Selected crystals that contain nitrogen and their calculated density, volume per atom and formation energy

This table gives calculated values of the density, volume per atom and formation energy for 11 crystals that contain nitrogen. The calculations used rev-vdW-DF2 and were carried out in VASP 6.6.1. The mean atomic mass follows from the formula of each compound and is included for reference, not as a calculated result.

| crystal | structure | density (g/cm³) | volume per atom (Å³) | formation energy (eV/atom) | mean atomic mass (u) |
|---|---|---|---|---|---|
| Tl2NCl | Pmn2_1 | 7.92 | 24.018 | 0.0112 | 114.55 |
| Zr3N | P6_322 | 6.62 | 18.046 | -1.0351 | 71.92 |
| Ga2InN3 | P6_3/mcm | 4.77 | 17.199 | 0.0403 | 49.38 |
| Ta4MoN4Cl4 | P3m1 | 7.77 | 16.727 | -0.5947 | 78.28 |
| Ga3B3As2N4 | P-6m2 | 3.85 | 16.068 | 1.0191 | 37.29 |
| GaInN2 | Pmmn | 6.70 | 13.179 | -0.0782 | 53.14 |
| B4SbN3 | P-6m2 | 3.38 | 12.724 | 1.1684 | 25.88 |
| AlPN2 | P3m1 | 2.85 | 12.525 | -0.2463 | 21.49 |
| Al4B2P3N3 | P3m1 | 2.95 | 12.405 | -0.5025 | 22.04 |
| MoSiH4N2 | Amm2 | 2.99 | 10.844 | 0.0570 | 19.51 |
| B3AsN2 | C2/m | 3.79 | 9.886 | -0.4989 | 22.56 |

In general, the mean atomic mass tends to be higher where the volume per atom is larger. A counterexample is provided by AlPN2 and B3AsN2. With a volume per atom of 12.525 Å³, AlPN2 exceeds the 9.886 Å³ of B3AsN2 in this respect, yet its mean atomic mass is lower: 21.49 u, as opposed to 22.56 u for B3AsN2.